### Data set on point defects in crystals that contain tellurium, with maximum gap near the Fermi level and distance to the site's neighbours

The values below were calculated, not measured. They cover maximum gap near the Fermi level and distance to the site's neighbours for 13 point defects in crystals that contain tellurium and were obtained with PBEsol in VASP 6.6.1.

| crystal | crystal structure | defect | max. gap near the Fermi level (eV) | mean distance to neighbours (Å) |
|---|---|---|---|---|
| Pb6Te5Se | P-3m1 | Na-doped, cell of 36 atoms | 0.7 | 3.16 |
| Na2Li2TeSe | R3m | 7.14% Zn | 2.0 | 3.09 |
| InTe | – | 5.56% Pb, sheet | 0.8 | 2.99 |
| Zn2TeSe | R3m | I-doped, cell of 28 atoms | 0.6 | 2.84 |
| Ge2TeSe | – | 25% Li, sheet | 0.2 | 2.80 |
| Sb4Te3S3 | P1 | Hf-doped, cell of 30 atoms | 0.3 | 2.72 |
| Ga2HgTe4 | I-4 | Ge-doped, cell of 35 atoms | 0.5 | 2.70 |
| MgZn3Te4 | Amm2 | 6.25% Sb, −0.75% biaxial strain in the (001) plane | 1.0 | 2.63 |
| MgTe | wurtzite | Se-doped, cell of 36 atoms | 2.3 | 2.61 |
| MgCd4Te2Se3 | Cm | Ga-doped, cell of 30 atoms | 0.5 | 2.60 |
| Zn4TeSeS2 | Pmm2 | 12.5% Cl, −3% biaxial strain in the (010) plane | 0.7 | 2.56 |
| MgCdTe2 | R3m | P-doped, +0.75% biaxial strain in the (0001) plane, cell of 28 atoms | 1.1 | 2.51 |
| AlInTeC | R3m | 14.3% As | 0.6 | 2.43 |

Across these crystals, the distance to the site's neighbours showed no clear dependence on the maximum gap near the Fermi level. Of the crystals listed, Se-doped MgTe had the largest maximum gap near the Fermi level, 2.3 eV, and Ge2TeSe with 25% Li the smallest maximum gap near the Fermi level, 0.2 eV.